### Volume per atom and formation energy for a set of crystals that contain aluminium

Below you will find 10 crystals that contain aluminium, together with their volume per atom and formation energy. These numbers were calculated using VASP and HSE06.

\begin{tabular}{lrr}
\hline
crystal & volume per atom (Å³) & formation energy (eV/atom) \\
\hline
AlSb (NiAs type) & 23.15 & -0.019 \\
Al2SbAs (P-3m1) & 20.49 & -0.143 \\
AlGaAg2Te4 (Pc) & 30.83 & -0.452 \\
AlAuSeS (I2\_12\_12\_1) & 22.43 & -0.645 \\
Sc3AlGa4As8 (Pm) & 25.12 & -0.654 \\
AlGa3Te2S4 (Cm) & 26.08 & -0.757 \\
AlCdNO (Pmc2\_1) & 12.78 & -1.362 \\
Sr2NbAlO6 (P4/mmm) & 11.86 & -3.098 \\
MgAl2O4 (spinel) & 9.42 & -3.149 \\
YAlO3 (cubic perovskite) & 9.93 & -3.399 \\
\hline
\end{tabular}

The formation energy ranges from -3.399 eV/atom for YAlO3 up to -0.019 eV/atom for AlSb. The formation energy and the volume per atom tend to rise together in this table, although not without exception. Not every pair follows this. The volume per atom of Al2SbAs (20.49 Å³) is smaller than that of AlGa3Te2S4 (26.08 Å³), even though Al2SbAs has a higher formation energy, -0.143 eV/atom against -0.757 eV/atom. The mean formation energy is -2.752 eV/atom for the 4 crystals that contain oxygen, and -0.445 eV/atom for those that do not.